For this part of the report we calculated the elastic constant C44 and Young's modulus of 10 crystals that contain silicon using SevenNet-l3i5 in SevenNet, and the results are collected in the table.

| crystal | C44 (GPa) | Young's modulus (GPa) |
|---|---|---|
| Mg4TiSiO8 (P3m1) | 48.4 | 127 |
| LaFe3Si2 (P6/mmm) | 60.2 | 122 |
| Ni3Pd3Si2Ge (P-6) | 58.0 | 120 |
| LaSiB12 (P4/mmm) | 12.5 | 126 |
| SiGe3C2 (P6_3/mmc) | 8.4 | 76 |
| Si3Sn (P-4m2) | 37.2 | 84 |
| Si2GeSn3 (P3m1) | 18.8 | 57 |
| TiCo6Si6 (P6/mmm) | 80.8 | 233 |
| ZnSiO3 (R32) | 75.4 | 190 |
| SiSn (P3m1) | 19.5 | 58 |

The Young's modulus ranges from 57 GPa for Si2GeSn3 up to 233 GPa for TiCo6Si6. In general, the elastic constant C44 and the Young's modulus go up together, although not in every case.

Si3Sn and LaSiB12 depart from this pattern. The elastic constant C44 is higher for Si3Sn (37.2 GPa) than for LaSiB12 (12.5 GPa), yet the Young's modulus of Si3Sn, at 84 GPa, is lower than the 126 GPa found for LaSiB12. The same thing happens with LaFe3Si2 and Mg4TiSiO8. Even though LaFe3Si2 has the higher elastic constant C44, at 60.2 GPa versus 48.4 GPa, its Young's modulus is lower: 122 GPa for LaFe3Si2 and 127 GPa for Mg4TiSiO8. The 3 crystals that contain tin have a mean Young's modulus of 66 GPa, compared with 142 GPa for the others.